## Calculated density and volume per atom of crystals of space group P4mm that contain copper

Below are the density and volume per atom of 10 crystals of space group P4mm that contain copper. The values are results of PET-OMat-S calculations carried out with UPET 0.3.1. Unlike the other columns, the mean atomic mass is not calculated but taken from the formula.

| crystal | density (g/cm³) | volume per atom (Å³) | mean atomic mass (u) |
|---|---|---|---|
| TiAlCoCu | 6.24 | 13.137 | 49.3 |
| ZrMnCu2 | 7.44 | 15.242 | 68.3 |
| Fe2Cu2AsP | 7.64 | 12.488 | 57.4 |
| Al4CoCu2Ir | 7.79 | 12.954 | 60.8 |
| CrInCoCu | 8.22 | 14.604 | 72.3 |
| MnCoNiCu | 8.53 | 11.486 | 59.0 |
| TiCoCuPd | 8.60 | 13.360 | 69.2 |
| InFeCuMo | 9.12 | 15.026 | 82.5 |
| Co2NiCu8Ag4Rh | 9.49 | 13.333 | 76.2 |
| CuIrMo2 | 12.74 | 14.592 | 111.9 |

Crystals with a higher density mostly also have a higher mean atomic mass. MnCoNiCu has a higher density than ZrMnCu2 (8.53 g/cm³ against 7.44 g/cm³), but its mean atomic mass is lower (59.0 u against 68.3 u). Although the atoms of ZrMnCu2 are heavier on average, ZrMnCu2 is less dense than MnCoNiCu. This is because its volume per atom, 15.242 Å³, is larger than that of MnCoNiCu, 11.486 Å³, by a greater factor. The density is highest for CuIrMo2 (12.74 g/cm³) and lowest for TiAlCoCu (6.24 g/cm³).